Listed below are gap between filled and empty levels, change in volume per atom and distance to the site's neighbours for 12 sulfur-doped crystals. None of the values is measured, since all come from PBEsol calculations in the unnamed plane-wave code.

```
crystal     crystal structure                     defect  gap between filled and empty levels (eV)  change in volume (%)  mean distance to neighbours (Å)
BaWO4                  I4_1/a  S-doped, cell of 24 atoms                                     3.385                 4.440                             2.19
Cu3PSe4                Pmn2_1  S-doped, cell of 32 atoms                                     0.049                -1.125                             2.22
CuAgBr2                 P-4m2  S-doped, cell of 32 atoms                                     0.000                -1.779                             2.26
Ca2PtO4                  Pbam  S-doped, cell of 28 atoms                                     0.829                 4.240                             2.26
Na3SbSe4                I-43m  S-doped, cell of 32 atoms                                     0.910                -0.598                             2.36
MgTi2O5                  Cmcm  S-doped, cell of 48 atoms                                     2.070                 2.319                             2.36
Al4AsP3                  Amm2  S-doped, cell of 48 atoms                                     0.000                -0.423                             2.44
Cd2Si2As3P                 C2  S-doped, cell of 32 atoms                                     0.000                 0.818                             2.49
Ga4SnSb2Se              I-42m  S-doped, cell of 32 atoms                                     0.000                -1.034                             2.51
ZnSnSb2                 I-42d  S-doped, cell of 32 atoms                                     0.000                -1.433                             2.56
Y3BiO3                   C2/m  S-doped, cell of 28 atoms                                     0.191                 3.075                             2.66
K3I2Cl                  P-3m1  S-doped, cell of 24 atoms                                     0.000                -2.239                             3.31
```

In most cases, a larger change in volume per atom goes with a larger gap between filled and empty levels. A counterexample is found in S-doped Cd2Si2As3P and S-doped Cu3PSe4. With 0.818 % against -1.125 %, S-doped Cd2Si2As3P has the larger change in volume per atom. With 0.000 eV against 0.049 eV, its gap between filled and empty levels is still smaller than that of S-doped Cu3PSe4. Crystals that contain oxygen number 4 in this table. Their mean change in volume per atom is 3.519 %, compared with -0.977 % for the others.